Below are 14 crystals that contain yttrium with their band gaps, calculated with LAK using VASP. The crystal structures were relaxed beforehand with PBEsol. Unlike the other columns, the mean atomic mass needs no calculation. The formula gives it.

\begin{tabular}{lrr}
\hline
crystal & mean atomic mass (u) & band gap (eV) \\
\hline
YOF (R-3m) & 41.30 & 5.7 \\
LaYAl2O6 (I-42m) & 37.78 & 4.3 \\
Y2InN3 (Immm) & 55.78 & 1.9 \\
YGa2InN4 (R3m) & 49.90 & 1.8 \\
YGaN2 (P3m1) & 46.66 & 1.6 \\
YScGaN3 (P3m1) & 40.93 & 1.4 \\
Y2Sc2AlN5 (R-3m) & 36.47 & 0.8 \\
YSc2Al2N5 (R3m) & 30.28 & 0.8 \\
YSc5N6 (P2/m) & 33.14 & 0.5 \\
CaY2CrO6 (R-3) & 36.59 & 0.0 \\
LiY2MgNi (Cmmm) & 53.55 & 0.0 \\
YVCu2Si4 (P4mm) & 47.41 & 0.0 \\
YInGeSe4 (I-4m2) & 84.61 & 0.0 \\
Li2YB2C (I4/mmm) & 22.74 & 0.0 \\
\hline
\end{tabular}

There is no obvious link between the band gap and the mean atomic mass here. Crystals that contain oxygen (3 of them) average 3.3 eV in band gap, against 0.8 eV for the remainder.